Computed mean nearest-neighbour distance, band gap and density of crystals of three elements

We compute the mean nearest-neighbour distance, band gap and density of 11 crystals of three elements with r2SCAN+D3(BJ), using VASP, and collect the results in the table. The column for mean atomic mass follows directly from each formula and involves no calculation of the crystal.

| crystal | mean nearest-neighbour distance (Å) | mean atomic mass (u) | band gap (eV) | density (g/cm³) |
|---|---|---|---|---|
| HgCdTe2 (P3m1) | 2.8262 | 142 | 0.217 | 6.77 |
| WMoTe4 (Cm) | 2.7194 | 132 | 0.967 | 8.53 |
| W2TeSe3 (P3m1) | 2.5657 | 122 | 0.940 | 9.35 |
| In3Sb2As (I-4m2) | 2.7421 | 110 | 0.000 | 5.66 |
| CsNaF2 (R-3m) | 2.5519 | 48 | 6.186 | 4.34 |
| SnSiO4 (Cmmm) | 1.8293 | 35 | 3.084 | 5.95 |
| TeH2O3 (P1) | 1.2448 | 30 | 3.911 | 4.58 |
| B3SbN4 (Imm2) | 1.4746 | 26 | 0.000 | 3.32 |
| InB5N6 (P-6m2) | 1.6240 | 21 | 0.000 | 3.12 |
| H2SeO4 (P2_12_12_1) | 1.2601 | 21 | 4.231 | 3.18 |
| ScHO2 (Pnma) | 1.4417 | 19 | 5.226 | 3.31 |

Where the mean atomic mass is higher, the density is usually higher too. An exception is HgCdTe2, whose mean atomic mass of 142 u is higher than that of W2TeSe3 (122 u), while its density, 6.77 g/cm³, is lower than that of W2TeSe3, 9.35 g/cm³. With a volume per atom of 34.829 Å³ against 21.670 Å³, the atoms of HgCdTe2 take up more room than those of W2TeSe3. This outweighs their greater mass and makes HgCdTe2 the less dense crystal. The density reaches its maximum for W2TeSe3 (9.35 g/cm³) and its minimum for InB5N6 (3.12 g/cm³).